This table covers 10 point defects in crystals that contain nitrogen. Its columns show the maximum gap near the Fermi level, change in volume per atom and distance to the site's neighbours. Each value is the result of a calculation with LDA, done in VASP.

```json
[
  {"crystal": "YScAlN3", "crystal structure": "P3m1", "defect": "Pb-doped, cell of 24 atoms", "max. gap near the Fermi level (eV)": 0.32, "change in volume (%)": 0.58, "mean distance to neighbours (Å)": 2.40},
  {"crystal": "GaInN2", "crystal structure": "P3m1", "defect": "O-doped, +0.75% biaxial strain in the (0001) plane, cell of 36 atoms", "max. gap near the Fermi level (eV)": 0.35, "change in volume (%)": 0.49, "mean distance to neighbours (Å)": 2.11},
  {"crystal": "Ga2InN3", "crystal structure": "P3m1", "defect": "Si-doped, cell of 24 atoms", "max. gap near the Fermi level (eV)": 0.63, "change in volume (%)": -0.90, "mean distance to neighbours (Å)": 1.80},
  {"crystal": "Sc4InN5", "crystal structure": "R-3m", "defect": "25% Ca", "max. gap near the Fermi level (eV)": 0.78, "change in volume (%)": 5.17, "mean distance to neighbours (Å)": 2.41},
  {"crystal": "Sc3In2N5", "crystal structure": "Immm", "defect": "Al-doped, cell of 30 atoms", "max. gap near the Fermi level (eV)": 1.05, "change in volume (%)": -1.44, "mean distance to neighbours (Å)": 2.14},
  {"crystal": "Si2GeN4", "crystal structure": "R3m", "defect": "In-doped, cell of 28 atoms", "max. gap near the Fermi level (eV)": 1.57, "change in volume (%)": 4.64, "mean distance to neighbours (Å)": 2.10},
  {"crystal": "GaN", "crystal structure": "Cmc2_1", "defect": "12.5% C, +1.2% biaxial strain in the (11-20) plane", "max. gap near the Fermi level (eV)": 1.73, "change in volume (%)": 0.24, "mean distance to neighbours (Å)": 1.95},
  {"crystal": "Al3InN4", "crystal structure": "Pm-3m", "defect": "3.12% C", "max. gap near the Fermi level (eV)": 2.11, "change in volume (%)": 0.12, "mean distance to neighbours (Å)": 2.09},
  {"crystal": "Al2InN3", "crystal structure": "Cm", "defect": "25% Si", "max. gap near the Fermi level (eV)": 2.13, "change in volume (%)": -3.10, "mean distance to neighbours (Å)": 1.79},
  {"crystal": "InB2N3", "crystal structure": "P6_3/mcm", "defect": "Be-doped, cell of 36 atoms", "max. gap near the Fermi level (eV)": 2.20, "change in volume (%)": -0.37, "mean distance to neighbours (Å)": 1.60}
]
```

Be-doped InB2N3 has the largest maximum gap near the Fermi level in the table, at 2.20 eV. Pb-doped YScAlN3 has the smallest, at 0.32 eV. As a rule, the distance to the site's neighbours goes down as the maximum gap near the Fermi level goes up. It is a tendency, not a law. Not every crystal fits. In-doped Si2GeN4 has a larger maximum gap near the Fermi level than Si-doped Ga2InN3, 1.57 eV against 0.63 eV. Yet its distance to the site's neighbours is larger, 2.10 Å against 1.80 Å.